## Results for crystals that contain lithium: formation energies

For 11 crystals that contain lithium, the table gives the formation energies as we calculate them with PBEsol, using VASP 6.6.1. The mean atomic mass does not come from the calculations: it follows from the formula.

| crystal | structure | formation energy (eV/atom) | mean atomic mass (u) |
|---|---|---|---|
| LiCdPtSn | F-43m | −0.497 | 108.3 |
| Li2HgSiSe4 | Ama2 | −0.706 | 69.8 |
| LiAgIr2O6 | R3 | −0.799 | 59.5 |
| Li2FeSe3 | C2/m | −0.679 | 51.1 |
| LiAgS2 | Pnnm | −0.424 | 44.7 |
| LiGaPdCl6 | P-31c | −0.962 | 44.0 |
| BaLi2S2 | P-3m1 | −1.635 | 43.1 |
| LiNbS2 | P3m1 | −1.200 | 41.0 |
| LiTi2 | P6_3/mmc | 0.426 | 34.2 |
| Li2CuAgF4 | P-3m1 | −1.896 | 32.7 |
| LiN3 | R-3m | −0.240 | 12.2 |

We find no clear link between formation energy and mean atomic mass here. The formation energy ranges from −1.896 eV/atom for Li2CuAgF4 to 0.426 eV/atom for LiTi2.